**Crystals of space group P6_3/mmc compared by elastic constant C33, Poisson's ratio and transverse speed of sound**

Below are 10 crystals of space group P6_3/mmc with their elastic constant C33, Poisson's ratio and transverse speed of sound, all computed with SevenNet-l3i5 using SevenNet 0.13.0.

| crystal | C33 (GPa) | Poisson's ratio | transverse speed of sound (km/s) |
|---|---|---|---|
| Ti3GaN2 | 383 | 0.3033 | 4.171 |
| Ti3AlN2 | 346 | 0.2844 | 4.615 |
| Ti3InN2 | 329 | 0.2961 | 3.649 |
| Hf2SN2 | 246 | 0.3324 | 2.543 |
| ScZn2InO5 | 220 | 0.3429 | 3.034 |
| V2SnC | 205 | 0.3626 | 2.595 |
| LiNi2Si | 161 | 0.3182 | 3.203 |
| MgNi2Si | 144 | 0.2865 | 3.256 |
| BaTiTe3 | 52 | 0.4043 | 1.142 |
| Li3Ag | 47 | 0.3521 | 1.639 |

On the whole, the elastic constant C33 is higher for crystals whose transverse speed of sound is higher. Not every pair fits. Although the transverse speed of sound of MgNi2Si is higher than that of Hf2SN2 (3.256 km/s, 2.543 km/s), its elastic constant C33, 144 GPa, is lower than the 246 GPa of Hf2SN2. Moving down the group, as in Ti3AlN2 346 GPa, Ti3GaN2 383 GPa, Ti3InN2 329 GPa, the elastic constant C33 does not follow a single direction.